The calculated effective hole mass and formation energy of a set of crystals of space group P2/c that contain oxygen

Using PBEsol in Quantum ESPRESSO, we calculated the effective hole mass and formation energy of 6 crystals of space group P2/c that contain oxygen, and the results are collected in the table below. The mean atomic mass is given by the formula of each crystal, not by the calculations.

\begin{tabular}{lrrr}
\hline
crystal & hole mass (mₑ) & formation energy (eV/atom) & mean atomic mass (u) \\
\hline
ZrTiO4 & 1.501 & -3.305 & 33.85 \\
YNbO4 & 1.730 & -3.276 & 40.97 \\
YTaO4 & 1.858 & -3.360 & 55.64 \\
HfSnO4 & 1.950 & -2.663 & 60.20 \\
TaInO4 & 1.958 & -2.439 & 59.96 \\
MgNb2O6 & 3.128 & -2.735 & 34.01 \\
\hline
\end{tabular}

A higher formation energy tends to go with a larger effective hole mass in this table. The comparison of ZrTiO4 with YTaO4 goes against the trend. With -3.305 eV/atom to -3.360 eV/atom, ZrTiO4 has the higher formation energy, but with 1.501 mₑ to 1.858 mₑ, its effective hole mass is the smaller of the two. No crystal in the table has an effective hole mass above that of MgNb2O6, which comes to 3.128 mₑ, and none falls below that of ZrTiO4, at 1.501 mₑ.